The table below lists the minimum direct gap and volume per atom of 7 crystals of space group P-3m1 that contain carbon, as calculated with LDA in GPAW. It should be kept in mind that the mean atomic mass depends only on the formula and is not a computed result.

| crystal | mean atomic mass (u) | minimum direct gap (eV) | volume per atom (Å³) |
|---|---|---|---|
| MgAl2C2 | 20.5 | 3.0 | 11.1 |
| SrAl2C2 | 33.1 | 1.3 | 13.6 |
| HC | 6.5 | 3.4 | 6.1 |
| Y2CN2O2 | 35.7 | 3.8 | 13.2 |
| Rb2PtC2 | 78.0 | 1.1 | 24.4 |
| Hf2CN4 | 60.7 | 2.7 | 11.8 |
| BeAl2C2 | 17.4 | 3.0 | 9.6 |

The volume per atom ranges from 6.1 Å³ for HC to 24.4 Å³ for Rb2PtC2. On the whole, a higher mean atomic mass is accompanied by a larger volume per atom, though some exceptions occur. An exception to this is found in Hf2CN4 and SrAl2C2. The mean atomic mass of Hf2CN4 is higher (60.7 u against 33.1 u), yet its volume per atom is smaller, at 11.8 Å³ compared with 13.6 Å³.